Films that contain selenium compared by ionisation energy and electron affinity

For 9 films that contain selenium, ionisation energy and electron affinity were calculated with revPBE, using GPAW 26.7.0. The results are collected below. The crystal structures had been relaxed with PBEsol before these calculations.

```
crystal             crystal structure                    film  ionisation energy (eV)  electron affinity (eV)
MgZnSe2(11-20)                      –  8 Å, Se at the surface                   5.953                     3.4
PdSeS(010)                     Pca2_1                  11.4 Å                   5.072                     5.0
LaBiSe2O(101)                  P4/nmm                   7.9 Å                   4.109                     4.0
ZnCdTeSe(11-20)                  P3m1                   6.4 Å                   5.432                     3.4
Ge3Sn3Te3SeS2(010)                 Cm                   6.2 Å                   4.293                     3.7
PbSe(110)                   rock salt                  10.8 Å                   3.997                     4.0
Zn4SeS3(11-20)                   P3m1                   9.6 Å                   5.895                     3.4
Pb2SeS(11-20)                    R-3m                  10.6 Å                   4.214                     4.1
ZnHgSe2(11-20)                   P3m1                   6.2 Å                   5.568                     3.9
```

No crystal in the table exceeds the ionisation energy of MgZnSe2(11-20), 5.953 eV, and none falls below that of PbSe(110), 3.997 eV. A higher ionisation energy tends to come with a smaller electron affinity.

Compare PdSeS(010) and LaBiSe2O(101). With 5.072 eV, the ionisation energy of PdSeS(010) is higher than the 4.109 eV of LaBiSe2O(101), yet its electron affinity, 5.0 eV, is larger than 4.0 eV. The 4 crystals that contain zinc have a mean ionisation energy of 5.712 eV, the others one of 4.337 eV.